We calculated the mean nearest-neighbour distance, electron affinity, energy above the bulk and ionisation energy of 9 sheets that contain boron with rev-vdW-DF2, using VASP 6.6.1, and list them in the table.

| crystal | form | mean nearest-neighbour distance (Å) | electron affinity (eV) | energy above the bulk (J/m²) | ionisation energy (eV) |
|---|---|---|---|---|---|
| B2SeC | 3 layers | 1.7447 | 3.8 | 0.44 | 4.1 |
| InB2N3 | 3 layers | 1.5678 | 3.5 | 0.43 | 5.6 |
| BN | 4 layers | 1.4493 | 2.2 | 0.39 | 5.9 |
| B3P2N | single layer | 1.5959 | 3.6 | 0.38 | 4.6 |
| BP | 2 layers | 1.8530 | 4.9 | 0.38 | 5.4 |
| BAs | single layer | 1.9559 | 4.3 | 0.31 | 5.1 |
| B2AsN | 2 layers | 1.5966 | 4.0 | 0.30 | 5.4 |
| BSb | single layer | 2.1561 | 4.3 | 0.29 | 4.7 |
| B2O3 | single layer | 1.3735 | 2.0 | 0.25 | 7.3 |

The mean nearest-neighbour distance ranges from 1.3735 Å for B2O3 up to 2.1561 Å for BSb. The electron affinity and the mean nearest-neighbour distance largely go together: a larger electron affinity usually comes with a larger mean nearest-neighbour distance. BP and BSb provide a counterexample. The electron affinity of BP is larger (4.9 eV against 4.3 eV), but the mean nearest-neighbour distance of BP is smaller (1.8530 Å against 2.1561 Å).